## Maximum atomic spin moment, defect formation energy, outward shift of the neighbours and maximum shift of a host atom across point defects in crystals that contain gallium, computed values

The values in the table are computed ones: the maximum atomic spin moment, defect formation energy, outward shift of the neighbours and maximum shift of a host atom of 15 point defects in crystals that contain gallium, from r2SCAN runs in the unnamed code.

```
crystal,crystal structure,defect,max. spin moment of an atom (μB),defect formation energy (eV),mean outward shift of neighbours (Å),max. shift of a host atom (Å)
Sc3GaO6,R-3,"Sc vacancy (site 2 of 2), cell of 39 atoms",0.7,13.172,0.206,0.22
Al3Ga5N8,P3m1,"Ga vacancy (site 5 of 5), cell of 47 atoms",0.6,7.427,0.194,0.20
AlGaO3,Cm,"Ga vacancy (6-fold site), cell of 29 atoms",0.6,10.123,0.189,0.41
AlGaB4N6,Cm,"N vacancy (site 4 of 6), cell of 35 atoms",0.1,4.843,0.175,0.57
ZnGa2O4,spinel,"Zn vacancy, cell of 27 atoms",0.4,6.941,0.115,0.13
Mg3AlGaO6,R3m,"Ga vacancy, cell of 43 atoms",0.6,9.337,0.109,0.36
LaGaO3,Imma,"La vacancy, cell of 29 atoms",0.6,13.669,0.063,0.19
Ga5Fe3Co8,R-3m,"Ga-on-Fe antisite (site 1 of 2), cell of 48 atoms",3.0,0.622,0.018,0.02
GaFe3Ge2,P6/mmm,"Ge vacancy, cell of 35 atoms",2.4,2.253,-0.018,0.09
YGa2N3,P3m1,"Y vacancy, cell of 23 atoms",0.2,4.562,-0.031,1.62
ScGaN2,P-4m2,"N vacancy, cell of 31 atoms",0.1,3.238,-0.060,0.14
AlGa2N3,Cm,"N vacancy (site 3 of 6), cell of 35 atoms",0.1,4.314,-0.068,0.10
Ga2InP3,P6_3mc,"P vacancy (next to 1 Ga and 3 In), cell of 35 atoms",0.2,2.368,-0.266,0.34
Ga2SeS2,I4_1md,"Ga vacancy, cell of 39 atoms",0.3,3.761,-0.410,1.06
GaIn5Se6,–,"In vacancy (site 4 of 5), sheet, cell of 35 atoms",0.1,2.806,-0.644,0.99
```

The largest outward shift of the neighbours belongs to the Sc vacancy in Sc3GaO6 (0.206 Å), the smallest outward shift of the neighbours to the In vacancy in GaIn5Se6 (-0.644 Å). Crystals with a larger outward shift of the neighbours tend to have a higher defect formation energy as well, though this is not a strict rule. Compare the Ga-on-Fe antisite in Ga5Fe3Co8 with the Ga vacancy in Ga2SeS2. Although the Ga-on-Fe antisite in Ga5Fe3Co8 has a larger outward shift of the neighbours (0.018 Å versus -0.410 Å), its defect formation energy is lower (0.622 eV versus 3.761 eV). Of the crystals in the table, 5 contain oxygen. Their mean outward shift of the neighbours is 0.136 Å, while the others have a mean of -0.111 Å. Each defect is neutral, and its energy is counted for atoms exchanged with the pure elements.